The table lists the maximum zone-centre phonon frequency without LO shift and formation energy of 16 crystals that contain aluminium, calculated with PET-MAD-S 1.6+D3(BJ) in UPET.

```
crystal      structure  max. phonon at Γ, no LO shift (cm⁻¹)  formation energy (eV/atom)
AlGaIn2Sb4        Pmm2                                306.86                       -0.20
Al3Sb2As          P3m1                                361.54                       -0.31
Al3Ga5Te8         P3m1                                393.30                       -0.44
AlGaTe2           P3m1                                394.08                       -0.45
AlIn2As2P           Cm                                411.35                       -0.45
InAlN2          P4/mmm                                676.19                       -0.50
ScAl2Ga3As6       P3m1                                377.88                       -0.56
Al2GaP2N          P3m1                                607.91                       -0.59
Al2CS              R3m                                751.45                       -0.63
AlP           wurtzite                                443.79                       -0.71
Al4TeSe2S         P3m1                                452.40                       -0.74
GaAlN2          P4/mmm                                666.41                       -0.90
AlB3N4            Imm2                               1548.13                       -0.99
YAl2GaN4          Pmm2                                736.43                       -1.15
ScAlInN3          Imm2                                639.67                       -1.17
ScAlN2            R-3m                                736.08                       -1.88
```

As a rule, the maximum zone-centre phonon frequency without LO shift is lower for the crystals whose formation energy is higher. Al2CS departs from the tendency relative to ScAlInN3: a higher formation energy (-0.63 eV/atom against -1.17 eV/atom) with a higher maximum zone-centre phonon frequency without LO shift (751.45 cm⁻¹ against 639.67 cm⁻¹). Of all entries, AlGaIn2Sb4 has the highest formation energy (-0.20 eV/atom). The lowest belongs to ScAlN2 (-1.88 eV/atom).